Listed below are 7 point defects in crystals that contain oxygen together with their maximum atomic spin moment and maximum gap near the Fermi level. These quantities were computed at the HSE06@PBE level, and GPAW was used for all calculations. The atomic positions and cell parameters had been optimized with LDA before these calculations were performed.

| crystal | crystal structure | defect | max. spin moment of an atom (μB) | max. gap near the Fermi level (eV) |
|---|---|---|---|---|
| Y2O3 | R-3c | As-doped, cell of 30 atoms | 0.27 | 2.007 |
| LaTaO4 | Cmc2_1 | La vacancy, cell of 23 atoms | 0.28 | 2.937 |
| ZrO2 | P4_2/nmc | Bi-doped, cell of 24 atoms | 0.19 | 3.698 |
| LaYTa2O8 | C2 | Y-on-Ta antisite (site 2 of 2), cell of 24 atoms | 0.30 | 4.095 |
| Si2CO6 | C2 | 4.17% N | 0.28 | 4.567 |
| Al2O3 | C2/m | Zr-doped, cell of 30 atoms | 0.50 | 4.607 |
| LiAlO2 | R-3m | F interstitial, cell of 29 atoms | 0.32 | 5.069 |

Of all entries, the F interstitial in LiAlO2 shows the largest maximum gap near the Fermi level (5.069 eV) and As-doped Y2O3 the smallest (2.007 eV). A tendency for the maximum gap near the Fermi level to be larger in crystals whose maximum atomic spin moment is larger can be seen in the table. This tendency does not hold for As-doped Y2O3 and Bi-doped ZrO2. Although As-doped Y2O3 has the larger maximum atomic spin moment of the two (0.27 μB against 0.19 μB), its maximum gap near the Fermi level, 2.007 eV, is smaller than that of Bi-doped ZrO2, 3.698 eV.